For 13 iodine-doped crystals, the distance to the site's neighbours, density of states near the Fermi level and change in volume per atom were obtained from r2SCAN+D3(BJ) calculations carried out with the unnamed plane-wave code, and the results are collected in the following table.

| crystal | crystal structure | defect | mean distance to neighbours (Å) | DOS within 0.4 eV of the Fermi level (states/eV per atom) | change in volume (%) |
|---|---|---|---|---|---|
| TaPt3Se4S4 | P3m1 | I-doped, cell of 36 atoms | 2.9874 | 0.200 | 2.119 |
| NbW2Se2S4 | Cm | I-doped, cell of 27 atoms | 2.7143 | 0.217 | 3.965 |
| HfTe2 | CdI2 type | I-doped, cell of 27 atoms | 2.9984 | 0.267 | 0.358 |
| ZrHfTe2Se2 | P2/m | I-doped, cell of 24 atoms | 3.0067 | 0.279 | 0.258 |
| Hf2TeSeS2 | P3m1 | I-doped, cell of 24 atoms | 2.9334 | 0.292 | -0.348 |
| Sb8Te3 | C2/m | I-doped, cell of 33 atoms | 3.3140 | 0.314 | 0.773 |
| Pt5Te2Se8 | P3m1 | I-doped, cell of 60 atoms | 2.7309 | 0.325 | 1.363 |
| Hf4TaTe4S6 | P-3m1 | I-doped, cell of 60 atoms | 2.9227 | 0.340 | -0.015 |
| PtTe2 | CdI2 type | I-doped, cell of 27 atoms | 2.8533 | 0.364 | 1.369 |
| Zr3TiTe7Se | P3m1 | I-doped, cell of 36 atoms | 2.9963 | 0.411 | 0.748 |
| Bi3Se4 | R-3m | I-doped, cell of 28 atoms | 3.2726 | 0.411 | 2.074 |
| Hf3Te2 | I4/mmm | I-doped, cell of 25 atoms | 2.9941 | 0.502 | 0.413 |
| Zr3Te2 | I4/mmm | I-doped, cell of 25 atoms | 3.0029 | 0.572 | 0.413 |

The values of the change in volume per atom and the distance to the site's neighbours vary independently of each other in this table, as far as can be seen. The change in volume per atom is largest for I-doped NbW2Se2S4, with 3.965 %, and smallest for I-doped Hf2TeSeS2, with -0.348 %. A mean change in volume per atom of 0.533 % is found for the 10 entries that contain tellurium, against 2.719 % for the rest of the table.